Crystals of space group I4/mmm and their density, formation energy and elastic constant C44

We calculated the density, formation energy and elastic constant C44 of 16 crystals of space group I4/mmm with SevenNet-l3i5, using SevenNet 0.13.0, and collected the results in the table.

```
crystal,density (g/cm³),formation energy (eV/atom),C44 (GPa)
Sr2SiO4,5.1,-2.78,67.97
Cs2RbF3,4.2,-2.68,9.56
Eu3In2O5F2,7.0,-2.44,27.75
Ba5Se4O,4.9,-2.06,12.82
Cs2AuF4,5.7,-2.01,6.14
Zr2TiN2O,6.6,-1.89,55.19
Cs2CdCl4,3.5,-1.68,1.10
YSc2GaN4,5.2,-1.35,114.31
Al4CoNi2Pt,7.8,-0.72,75.72
Al4CoNiRu2,6.9,-0.67,55.97
CoNi4Si10,4.8,-0.39,32.14
AlIr7,19.8,-0.23,142.76
AlNi7,8.3,-0.22,110.96
PtRhIr2,19.2,0.01,127.69
CoIrRu2,14.0,0.06,143.08
Ag2BC2,6.5,1.16,2.77
```

- Among these crystals, Cs2CdCl4 has the lowest elastic constant C44 (1.10 GPa) and CoIrRu2 the highest (143.08 GPa).
- Compare the elastic constant C44 and density columns: a higher elastic constant C44 tends to go with a higher density.
- An exception is YSc2GaN4: its elastic constant C44 is higher than that of Eu3In2O5F2 (114.31 GPa against 27.75 GPa), yet its density is lower (5.2 g/cm³ against 7.0 g/cm³).
- Likewise, CoNi4Si10 has a higher elastic constant C44 than Ag2BC2 (32.14 GPa and 2.77 GPa), while its density is lower (4.8 g/cm³ and 6.5 g/cm³).
- Take the 3 crystals that contain iridium. Their mean elastic constant C44 is 137.84 GPa, against 44.03 GPa for the others.